### Crystals of two elements compared by maximum zone-centre phonon frequency without LO shift, refractive index and minimum direct gap

Using the unnamed code and PBEsol, the maximum zone-centre phonon frequency without LO shift, refractive index and minimum direct gap were calculated for 11 crystals of two elements, as listed in the table below.

| crystal | structure | max. phonon at Γ, no LO shift (cm⁻¹) | long-wavelength refractive index | minimum direct gap (eV) |
|---|---|---|---|---|
| HfS2 | Pca2_1 | 380.5 | 3.5 | 1.37 |
| CdP2 | Pna2_1 | 459.5 | 3.2 | 1.67 |
| AlSe | Pnnm | 430.4 | 2.6 | 1.61 |
| Ga2S3 | Cc | 393.1 | 2.5 | 1.76 |
| TeO2 | P2_12_12_1 | 776.1 | 2.3 | 3.02 |
| PbCl2 | Pnma | 219.4 | 2.3 | 3.90 |
| Cs2O | R-3m | 288.7 | 2.1 | 1.52 |
| AcBr3 | P6_3/m | 150.3 | 2.0 | 3.97 |
| MgS | wurtzite | 337.3 | 2.0 | 3.31 |
| BeO | zinc blende | 719.4 | 1.8 | 7.46 |
| MgO2 | Pa-3 | 904.0 | 1.7 | 4.08 |

The minimum direct gap ranges from 1.37 eV for HfS2 up to 7.46 eV for BeO. A higher refractive index tends to come with a smaller minimum direct gap in this table. Ga2S3 does not fit this tendency. Its refractive index is higher than that of Cs2O (2.5 against 2.1), yet its minimum direct gap is larger (1.76 eV against 1.52 eV).